## Computed work function and surface energy for films with (10-10) faces

Here you'll find 10 films with (10-10) faces. For each, the work function and surface energy were calculated with PBE in CP2K 2026.2.

| crystal | crystal structure | film | work function (eV) | surface energy (J/m²) |
|---|---|---|---|---|
| Au(10-10) | hcp | 20.2 Å | 5.299 | 0.76 |
| PtTe2(10-10) | CdI2 type | 7.0 Å | 4.644 | 0.44 |
| Hf2NbN3(10-10) | P-3m1 | 11.0 Å | 4.261 | 2.45 |
| AuPdSn2(10-10) | P-3m1 | 14.6 Å | 4.257 | 0.72 |
| ZrTi2N3(10-10) | P-3m1 | 8.0 Å | 4.018 | 2.54 |
| RuMoP(10-10) | P-62m | 5.2 Å | 4.008 | 2.47 |
| Hf(10-10) | hcp | 13.9 Å | 3.983 | 1.91 |
| In2Bi(10-10) | P6_3/mmc | 9.5 Å | 3.973 | 0.31 |
| InTl(10-10) | R-3m | 6.0 Å | 3.873 | 0.25 |
| Ti(10-10) | hcp | 12.7 Å | 3.634 | 2.04 |

The largest work function in the table belongs to Au(10-10), at 5.299 eV, and the smallest work function belongs to Ti(10-10), at 3.634 eV. The surface energy doesn't follow the work function in any obvious pattern across this table. The work function hardly tells ZrTi2N3(10-10) and In2Bi(10-10) apart (4.018 eV against 3.973 eV). The surface energy does, with 2.54 J/m² against 0.31 J/m².